The table below lists the calculated mean nearest-neighbour distance and band gap of 18 sheets that contain bismuth. All values were obtained with PBEsol in VASP.

<table>
<tr><th>crystal</th><th>mean nearest-neighbour distance (Å)</th><th>band gap (eV)</th></tr>
<tr><td>Bi2I5Br</td><td>3.00</td><td>2.576</td></tr>
<tr><td>Ta2BiAsS4O4</td><td>2.11</td><td>2.212</td></tr>
<tr><td>Bi2SeS2</td><td>2.81</td><td>0.978</td></tr>
<tr><td>Bi6Te5Se3S</td><td>2.98</td><td>0.945</td></tr>
<tr><td>Bi4Se5O</td><td>2.70</td><td>0.926</td></tr>
<tr><td>ScBiSb2Te6</td><td>2.94</td><td>0.828</td></tr>
<tr><td>Bi3SbTe4S2</td><td>2.92</td><td>0.798</td></tr>
<tr><td>Bi5SbSe9</td><td>2.85</td><td>0.711</td></tr>
<tr><td>Ge2Bi2S5</td><td>2.70</td><td>0.610</td></tr>
<tr><td>BiSb3Te3Se2S</td><td>2.87</td><td>0.537</td></tr>
<tr><td>BiSb3TeSe5</td><td>2.82</td><td>0.529</td></tr>
<tr><td>MnBiSbTe4</td><td>2.93</td><td>0.356</td></tr>
<tr><td>GaBiSb6Te8Se4</td><td>2.87</td><td>0.344</td></tr>
<tr><td>GeBi2Te2S2</td><td>2.85</td><td>0.000</td></tr>
<tr><td>GaGeBiTe4</td><td>2.87</td><td>0.000</td></tr>
<tr><td>GeSnBi3SbSe8</td><td>2.79</td><td>0.000</td></tr>
<tr><td>TiBi3Te6</td><td>2.92</td><td>0.000</td></tr>
<tr><td>Ta4Bi3SbSe16</td><td>2.62</td><td>0.000</td></tr>
</table>

No clear connection between the band gap and the mean nearest-neighbour distance emerges from these values. The values of the mean nearest-neighbour distance span from 2.11 Å, found for Ta2BiAsS4O4, to 3.00 Å, found for Bi2I5Br.